## Volume per atom and density of crystals with the hcp structure

Here are the volume per atom and density I got for 7 crystals with the hcp structure. All values were calculated in GPAW 26.7.0 with PBEsol+D4.

| crystal | volume per atom (Å³) | density (g/cm³) |
|---|---|---|
| Pd | 14.5 | 12.22 |
| Mg | 22.4 | 1.80 |
| Pt | 14.9 | 21.74 |
| Pb | 28.8 | 11.95 |
| Rh | 13.4 | 12.71 |
| In | 25.0 | 7.62 |
| Os | 13.7 | 23.14 |

The volume per atom ranged from 13.4 Å³ for Rh up to 28.8 Å³ for Pb. The density and the volume per atom tended to move in opposite directions: where the density was higher, the volume per atom was mostly smaller. This did not hold for Pb compared with Mg. With a higher density of 11.95 g/cm³ against 1.80 g/cm³, Pb still had a larger volume per atom, 28.8 Å³ against 22.4 Å³. Mg had the smaller volume per atom, yet Pb was denser. The reason was the heavier atoms of Pb, with a mean mass of 207 u compared with 24 u, since density is the mean atomic mass divided by the volume per atom.